# Point defects in crystals that contain carbon: density of states near the Fermi level and substitution energy

The table below lists the density of states near the Fermi level and substitution energy of 18 point defects in crystals that contain carbon, all calculated at the PBE level with Quantum ESPRESSO.

```
crystal    crystal structure                      defect  DOS within 0.4 eV of the Fermi level (states/eV per atom)  substitution energy (eV)
Hf3TiC4                 R-3m   N-doped, cell of 32 atoms                                                      0.164                     −1.98
Hf2TiC3                P-3m1  Nb-doped, cell of 24 atoms                                                      0.177                      0.06
Hf2Ti2C3N               R-3m  Nb-doped, cell of 32 atoms                                                      0.185                      0.34
Si3C                     R3m   P-doped, cell of 28 atoms                                                      0.197                     −0.18
MoSi3C4                   Cm  Ga-doped, cell of 32 atoms                                                      0.233                      1.30
Hf5C2N3                 R-3m  Se-doped, cell of 30 atoms                                                      0.243                      3.67
TaAlSiC                  R3m  Ga-doped, cell of 28 atoms                                                      0.280                     −0.06
Zr4MoC5                 R-3m   W-doped, cell of 30 atoms                                                      0.283                      2.04
Ta2NbSiC2               I4mm  Ti-doped, cell of 30 atoms                                                      0.317                     −0.62
Ti2CN                 P4/mmm  Nb-doped, cell of 32 atoms                                                      0.323                      0.91
Ta6AlSiC4              P-6m2  Ge-doped, cell of 48 atoms                                                      0.333                      0.21
Ta2NbC3               I4/mmm   N-doped, cell of 30 atoms                                                      0.335                     −0.76
NbMoCN                   R3m   W-doped, cell of 28 atoms                                                      0.378                      0.29
SrFeCO2               P4/mmm  Cr-doped, cell of 30 atoms                                                      0.386                     −1.38
Ti2NbCN2                P3m1   B-doped, cell of 24 atoms                                                      0.405                      0.62
Nb2GaC              P6_3/mmc   P-doped, cell of 32 atoms                                                      0.467                      1.45
Mo4BP2C                P-3m1  As-doped, cell of 32 atoms                                                      0.653                      0.55
TaNbC2                 P-6m2  Sc-doped, cell of 36 atoms                                                      0.712                      0.74
```

The extremes of substitution energy are found in Se-doped Hf5C2N3 (3.67 eV) and N-doped Hf3TiC4 (−1.98 eV). No evident connection between the density of states near the Fermi level and the substitution energy emerges from these values.

All defects considered are neutral. Their energies are taken with respect to exchange of atoms with the pure elements.